## On the density and Debye temperature of crystals with the hcp structure

The table that follows gives calculated values of density and Debye temperature for 7 crystals with the hcp structure. All calculations were run in SIESTA with PBEsol.

| crystal | density (g/cm³) | elastic Debye temperature (K) |
|---|---|---|
| Pb | 11.31 | 106.0 |
| Na | 1.07 | 203.2 |
| Ag | 10.57 | 234.2 |
| Hf | 13.78 | 242.0 |
| Pd | 12.18 | 262.5 |
| Li | 0.58 | 437.0 |
| Ru | 12.54 | 576.5 |

The highest Debye temperature in the table, 576.5 K, belongs to Ru, whereas Pb has the lowest, 106.0 K. Across these crystals, density and Debye temperature appear to vary independently of one another.